Calculated ionisation energy, minimum direct gap and electron affinity of films that contain nitrogen

The following table gives the ionisation energy, minimum direct gap and electron affinity of 8 films that contain nitrogen. Every value in it was calculated with PBE0@PBE in GPAW. The crystal structures had been relaxed beforehand with a different method, PBEsol.

| crystal | crystal structure | film | ionisation energy (eV) | minimum direct gap (eV) | electron affinity (eV) |
|---|---|---|---|---|---|
| Al2GaN3(110) | – | 9 Å, Ga at the surface | 5.78 | 2.19 | 3.6 |
| InAlN2(11-20) | P3m1 | 5.0 Å | 6.35 | 2.52 | 3.8 |
| Al4N3F3(100) | C2 | 4.1 Å | 5.66 | 2.55 | 3.3 |
| MgGeN2(100) | Pna2_1 | 13.7 Å | 6.15 | 3.46 | 2.7 |
| AlN(10-10) | wurtzite | 10.8 Å | 6.97 | 4.75 | 2.3 |
| SiGeN2O(100) | P2_1 | 19.2 Å | 8.17 | 5.34 | 2.9 |
| RbC2N3(100) | – | 9 Å, N at the surface | 7.40 | 6.40 | 1.0 |
| AlNO4(100) | P2_1 | 3.9 Å | 9.78 | 8.05 | 1.8 |

I find the largest electron affinity for InAlN2(11-20), at 3.8 eV, and the smallest for RbC2N3(100), at 1.0 eV. As a rough rule, the larger the electron affinity, the smaller the minimum direct gap, with some exceptions. Compare InAlN2(11-20) and Al2GaN3(110). The electron affinity is 3.8 eV for InAlN2(11-20) and 3.6 eV for Al2GaN3(110), the minimum direct gap 2.52 eV and 2.19 eV. Here the crystal with the larger electron affinity has the larger minimum direct gap, contrary to the trend.